Quantum ESPRESSO 7.5 calculations with PBEsol gave the formation energy, maximum atomic spin moment, degree of spin polarisation near the Fermi level and density of states near the Fermi level of the 11 crystals that contain cobalt in the table.

```
crystal   structure  formation energy (eV/atom)  max. spin moment of an atom (μB)  degree of spin polarisation (%)  DOS within 0.2 eV of the Fermi level (states/eV per atom)
La2VCoS6     P4/mmm                      -1.276                             1.018                               79                                                        0.7
CoAu2Sn     Heusler                       0.224                             1.475                               67                                                        1.3
CoCu3          Pmm2                       0.142                             1.530                               58                                                        0.8
FeCo           Imma                      -0.017                             2.667                               57                                                        0.7
Co4Rh        I4/mmm                       0.065                             1.780                               51                                                        1.2
Fe4Co4CO       Pmmm                      -0.033                             2.736                               50                                                        0.7
GaCoCu2     Heusler                       0.040                             0.808                               45                                                        0.8
CoCu3Pt3       Imm2                       0.046                             1.815                               41                                                        1.2
MnCoS2        P-3m1                      -0.522                             2.416                               12                                                        0.6
MnFe4Co3     P4/mmm                       0.011                             2.767                                3                                                        0.8
CdCoIrSi       P4mm                      -0.311                             0.113                                3                                                        0.5
```

The formation energy ranges from -1.276 eV/atom for La2VCoS6 to 0.224 eV/atom for CoAu2Sn. Crystals with a higher density of states near the Fermi level tend to have a higher formation energy. Not every pair fits. Although the density of states near the Fermi level of La2VCoS6 is higher than that of CdCoIrSi (0.7 states/eV per atom, 0.5 states/eV per atom), its formation energy, -1.276 eV/atom, is lower than the -0.311 eV/atom of CdCoIrSi.

Such calculations cannot tell whether all of these crystals can be prepared. Some of them are known only on paper.